Calculated values of the volume per atom, band gap and density are reported here for 7 crystals of space group Fm-3m that contain gallium. All calculations used PBE as implemented in VASP 6.6.1.

```
crystal    volume per atom (Å³)  band gap (eV)  density (g/cm³)
Mn3Ga                     11.89          0.000            8.187
GaGe3                     19.22          0.000            6.213
GaSn3                     25.91          0.000            6.822
Sr2NbGaO6                 12.67          3.331            5.686
Cs2NaGaF6                 17.30          5.798            4.535
Cs2RbGaF6                 20.32          5.913            4.372
Cs2KGaF6                  19.19          6.013            4.228
```

For Cs2NaGaF6 5.798 eV, Cs2KGaF6 6.013 eV, Cs2RbGaF6 5.913 eV, the band gap shows no steady trend as the varying element descends its group. The table shows band gap and density moving in opposite directions: where the band gap is larger, the density is mostly lower. Of the crystals listed, 3 contain fluorine. Their mean band gap is 5.908 eV, while that of the others is 0.833 eV. Volumes calculated with PBE tend to be somewhat larger than measured values, so the resulting densities are slightly low.